### A table of band gap, density and volume per atom for crystals that contain phosphorus

For 10 crystals that contain phosphorus, the band gap, density and volume per atom were calculated with LDA using GPAW 26.7.0, and the results are given below. Compared with measurements, band gaps from LDA are usually too small.

```
crystal,structure,band gap (eV),density (g/cm³),volume per atom (Å³)
AlPS4,P222,2.391,2.24,23.1
AlGa2P3,I-4m2,1.465,3.57,20.1
Al2InAs2P,P3m1,1.350,4.19,23.1
ZrHfP2I2,Pm,1.276,6.40,25.3
B4SbAsP2,Pmm2,0.639,4.76,13.2
Ga2TlP3,I-4m2,0.576,5.51,21.9
NbP,NiAs type,0.000,6.75,15.2
Y2PS,P4/mmm,0.000,4.85,20.6
CrWP2I2,P-6m2,0.000,8.08,18.9
AsP,R3m,0.000,4.89,18.0
```

The density and the band gap tend to move in opposite directions: a higher density usually goes with a smaller band gap. Compared with Y2PS, ZrHfP2I2 has a higher density (6.40 g/cm³ against 4.85 g/cm³) but a larger band gap (1.276 eV against 0.000 eV), which runs against the trend. For the 3 crystals that contain aluminium, the mean band gap comes to 1.735 eV. The remaining crystals have a mean of 0.356 eV.